### Computed mean nearest-neighbour distance, density of states near the Fermi level and band gap for films that contain barium

The table below gives mean nearest-neighbour distance, density of states near the Fermi level and band gap for 9 films that contain barium. All values were obtained from PBE calculations carried out in SIESTA 5.4.2.

| crystal | crystal structure | film | mean nearest-neighbour distance (Å) | DOS within 0.2 eV of the Fermi level (states/eV per atom) | band gap (eV) |
|---|---|---|---|---|---|
| BaY2Si3(100) | – | 8 Å, Y at the surface | 2.7944 | 1.1 | 0.0 |
| BaSi(001) | Cmcm | 6.2 Å | 2.8990 | 1.1 | 0.0 |
| BaGaCu2(11-20) | R-3m | 4.3 Å | 2.6971 | 0.9 | 0.0 |
| BaNi2P2(101) | I4/mmm | 11.3 Å | 2.4266 | 0.7 | 0.0 |
| BaCa2Si3(100) | – | 8 Å, Ca at the surface | 2.8266 | 0.6 | 0.0 |
| Ba6Pd5Pb4O15(100) | – | 10 Å, Pb at the surface | 2.2128 | 0.3 | 0.0 |
| Ba6Sr4Pd5O15(100) | – | 10 Å, Sr at the surface | 2.2099 | 0.3 | 0.0 |
| Ba2PdO3(100) | – | 10 Å, Ba at the surface | 2.2141 | 0.3 | 0.0 |
| Ba2CuO3(100) | Immm | 7.6 Å | 2.1588 | 0.1 | 0.0 |

Crystals with a higher density of states near the Fermi level tend to have a larger mean nearest-neighbour distance as well, although the trend is not strict. BaGaCu2(11-20) runs against this trend. Its density of states near the Fermi level is higher than that of BaCa2Si3(100) (0.9 states/eV per atom against 0.6 states/eV per atom), yet its mean nearest-neighbour distance is smaller (2.6971 Å against 2.8266 Å). The values of the mean nearest-neighbour distance span a range between Ba2CuO3(100), at 2.1588 Å, and BaSi(001), at 2.8990 Å.